### Table of outward shift of the neighbours, defect formation energy and maximum shift of a host atom for platinum vacancies

Each of the 10 platinum vacancies in this table comes with its outward shift of the neighbours, defect formation energy and maximum shift of a host atom, as calculated with PET-MAD-S 1.6 in UPET.

| crystal | crystal structure | defect | mean outward shift of neighbours (Å) | defect formation energy (eV) | max. shift of a host atom (Å) |
|---|---|---|---|---|---|
| Sr4AuPt3As4 | Pmm2 | Pt vacancy (site 2 of 3), cell of 23 atoms | 0.06 | 1.0 | 0.06 |
| BaPtAs | P2_13 | Pt vacancy, cell of 23 atoms | 0.01 | 1.5 | 0.18 |
| Al10CuPt4 | I4/mmm | Pt vacancy (site 1 of 2), cell of 29 atoms | -0.03 | 3.9 | 0.08 |
| PtSb | NiAs type | Pt vacancy, cell of 31 atoms | -0.04 | -0.2 | 0.15 |
| ZrPtSi2 | Pmc2_1 | Pt vacancy, cell of 31 atoms | -0.04 | 2.6 | 0.15 |
| Au3Pt5 | I4/mmm | Pt vacancy (next to 4 Au and 8 Pt), cell of 31 atoms | -0.04 | 1.4 | 0.11 |
| Al3NiPt | Cm | Pt vacancy, −0.5% biaxial strain in the (11-20) plane, cell of 29 atoms | -0.04 | 3.1 | 0.14 |
| CuPt | P4/mmm | Pt vacancy (next to 4 Cu and 8 Pt), cell of 23 atoms | -0.06 | 1.1 | 0.13 |
| Ti3Pd3Pt2Si8 | Pm | Pt vacancy (11-fold site), cell of 31 atoms | -0.06 | 2.4 | 0.16 |
| Pt | fcc | Pt vacancy, cell of 26 atoms | -0.08 | 0.6 | 0.08 |

Sorting the crystals by maximum shift of a host atom does not bring any clear order to their defect formation energies.

These are neutral defects, and any atom added or removed is exchanged with its pure element.